Calculations with LDA in CP2K give the minimum direct gaps of the 11 crystals of space group R-3 shown in the table. These calculations start from structures relaxed with PBEsol. The mean atomic mass follows from the formula alone and is not computed.

| crystal | minimum direct gap (eV) | mean atomic mass (u) |
|---|---|---|
| ScGaBi2O6 | 2.50 | 63 |
| La2TiZnO6 | 3.02 | 49 |
| YCu3S3 | 1.31 | 54 |
| ZnSnO3 | 1.39 | 46 |
| AlGaO3 | 4.12 | 29 |
| MgSiO3 | 6.03 | 20 |
| ScCu3S3 | 1.08 | 47 |
| Y2ScAlO6 | 4.33 | 35 |
| CdSnO3 | 1.06 | 56 |
| LaCu3S3 | 1.24 | 61 |
| MgTiO3 | 3.56 | 24 |

The minimum direct gap ranges from 1.06 eV for CdSnO3 to 6.03 eV for MgSiO3. Crystals with a larger minimum direct gap tend to have a lower mean atomic mass. An exception: ScGaBi2O6 has a larger minimum direct gap than ScCu3S3 (2.50 eV and 1.08 eV), but the mean atomic mass of ScGaBi2O6, 63 u, is higher than that of ScCu3S3, 47 u. The tendency fails for La2TiZnO6 and ZnSnO3 too. Although the minimum direct gap of La2TiZnO6, 3.02 eV, is larger than that of ZnSnO3, 1.39 eV, the mean atomic mass of La2TiZnO6, 49 u, is higher than that of ZnSnO3, 46 u. The series ScCu3S3 1.08 eV, YCu3S3 1.31 eV, LaCu3S3 1.24 eV varies only one element down a group of the periodic table. The minimum direct gap does not move consistently in either direction. Averaged over the 3 crystals that contain sulfur, the minimum direct gap is 1.21 eV, compared with 3.25 eV for the remaining crystals.